Below are 20 point defects in crystals that contain zinc. We calculated their outward shift of the neighbours and maximum gap near the Fermi level with PBEsol, using VASP.

```
crystal      crystal structure                                                                                        defect  mean outward shift of neighbours (Å)  max. gap near the Fermi level (eV)
Mg2ZnO3                   Pmmm                                                    Mg vacancy (site 1 of 3), cell of 47 atoms                                   0.1                                2.60
MgZnGa4O8                F-43m                                                                  Ga vacancy, cell of 27 atoms                                   0.2                                2.33
MgZn2O3                   Imm2              O vacancy (site 1 of 3), +1% biaxial strain in the (100) plane, cell of 29 atoms                                  −0.2                                2.19
MgZnO2                  Pmn2_1    O vacancy (next to 3 Mg and 1 Zn), +2% biaxial strain in the (001) plane, cell of 31 atoms                                   0.0                                1.81
Mg2ZnCdS4                  R3m                                           S vacancy (next to 3 Mg and 1 Zn), cell of 31 atoms                                  −0.2                                1.46
Zn3Te2Se                 I-4m2                                                                  Se vacancy, cell of 29 atoms                                   0.0                                1.45
ZnCdSn2O6                   R3                                                                  Cd vacancy, cell of 39 atoms                                   0.1                                1.35
CdZnS2                    P3m1                                           S vacancy (next to 1 Cd and 3 Zn), cell of 31 atoms                                  −0.2                                1.27
MgZn2Te3                 P-4m2                                                    Te vacancy (site 1 of 4), cell of 23 atoms                                  −0.3                                1.26
MgZn3O4                  Pm-3m                                                           Mg-on-Zn antisite, cell of 32 atoms                                   0.0                                1.25
Zn4TeSe2S                P-42m                                                            S-on-Se antisite, cell of 32 atoms                                  −0.1                                1.00
ZnCd3Se2S2                P3m1                                                   Se vacancy (next to 4 Cd), cell of 31 atoms                                  −0.2                                0.95
CaZn2P2                  P-3m1                                                                  Zn vacancy, cell of 29 atoms                                   0.0                                0.72
Zn2CdHgS4                 P3m1   Cd-on-Zn antisite (site 1 of 2), +2.4% biaxial strain in the (0001) plane, cell of 32 atoms                                   0.1                                0.69
Ca2ZnN2                 I4/mmm                                                           Zn-on-Ca antisite, cell of 25 atoms                                  −0.1                                0.66
ZnCdSnO4                  Imma                                                           Cd-on-Sn antisite, cell of 28 atoms                                   0.2                                0.57
MgZn2CdO4                   Pm                                                           Cd-on-Mg antisite, cell of 32 atoms                                   0.2                                0.55
Zn2Pb6Se5S3                 Pm                                             Se-on-S antisite (next to 3 Zn), cell of 32 atoms                                   0.1                                0.52
Zn2TeSe                   P3m1  Zn vacancy (next to 1 Se and 3 Te), +3% biaxial strain in the (0001) plane, cell of 35 atoms                                  −0.2                                0.44
Zn4HgSe2S3                 R3m                                              Se-on-S antisite (site 3 of 3), cell of 30 atoms                                   0.1                                0.22
```

Outward shift of the neighbours and maximum gap near the Fermi level seem unrelated in this set of crystals. Neither follows the other in a clear way. Group the crystals by whether they contain magnesium. The 8 that do have a mean maximum gap near the Fermi level of 1.68 eV. Those that do not have a mean of 0.82 eV. The maximum gap near the Fermi level is largest for the Mg vacancy in Mg2ZnO3 (2.60 eV) and smallest for the Se-on-S antisite in Zn4HgSe2S3 (0.22 eV).